## Crystals of space group P4/nmm that contain antimony: Poisson's ratio, lattice parameter a and elastic constant C33

All of the numbers in the following table come from calculations with PBEsol, run in the unnamed plane-wave code. They give the Poisson's ratio, lattice parameter a and elastic constant C33 of 13 crystals of space group P4/nmm that contain antimony.

```
crystal	Poisson's ratio	a (Å)	C33 (GPa)
TaSiSb	0.220	3.636	285.24
ThSbS	0.276	4.139	179.24
ThSbSe	0.301	4.231	155.09
PaSb2	0.289	4.283	140.53
YScSb	0.255	4.286	158.28
ThSb2	0.325	4.373	108.35
ThSbTe	0.306	4.376	124.39
LaAgSb2	0.285	4.377	81.47
LaAuSb2	0.302	4.420	90.45
La2SbTe3	0.271	4.422	96.44
LaPdSb2	0.306	4.472	96.64
NaMgSb	0.260	4.611	52.77
BaZnPdSb2	0.323	4.764	88.86
```

Reading down the column, we find that the lattice parameter a is largest for BaZnPdSb2, at 4.764 Å, and smallest for TaSiSb, at 3.636 Å. There is a clear inverse trend between the elastic constant C33 and the lattice parameter a. On the whole, the crystals with a higher elastic constant C33 show a smaller lattice parameter a. We should not expect the rule to hold for every pair. For LaPdSb2 and LaAgSb2, the elastic constant C33 values are 96.64 GPa and 81.47 GPa, so LaPdSb2 has the higher one, but the lattice parameter a values are 4.472 Å and 4.377 Å, and the lattice parameter a of LaPdSb2 is larger. A clean comparison is possible when only one element changes, moving down a group of the periodic table. In the series ThSbS 4.139 Å, ThSbSe 4.231 Å, ThSbTe 4.376 Å, the lattice parameter a rises at every step.